# Computed electron affinity and minimum direct gap for sheets that contain selenium

We calculate the electron affinity and minimum direct gap of 9 sheets that contain selenium with SCAN, using VASP 6.6.1, and collect the values in the table below. Before these calculations, we relax all crystal structures with PBE+D3(BJ).

| crystal | form | electron affinity (eV) | minimum direct gap (eV) |
|---|---|---|---|
| BiSbTeSe2 | 2 layers | 4.828 | 0.7 |
| Sb4Te3Se3 | single layer | 4.522 | 1.0 |
| BiSbTe2Se | 2 layers | 4.472 | 0.5 |
| As2Se3 | 2 layers | 4.468 | 1.0 |
| Bi2Te2Se | single layer | 4.449 | 1.4 |
| Sb2Se3 | single layer | 4.372 | 1.0 |
| InSe | single layer | 4.320 | 2.0 |
| MoSe2 | 4 layers | 4.170 | 1.6 |
| WTeSe | 4 layers | 3.457 | 1.5 |

Crystals with a larger minimum direct gap mostly have a smaller electron affinity. InSe departs from this tendency: its minimum direct gap is larger than that of WTeSe (2.0 eV against 1.5 eV), yet its electron affinity is larger (4.320 eV against 3.457 eV).

Among the 4 crystals that contain antimony, the mean electron affinity is 4.549 eV, against 4.173 eV for all other entries. Of all entries, BiSbTeSe2 reaches the largest electron affinity (4.828 eV), while WTeSe shows the smallest (3.457 eV).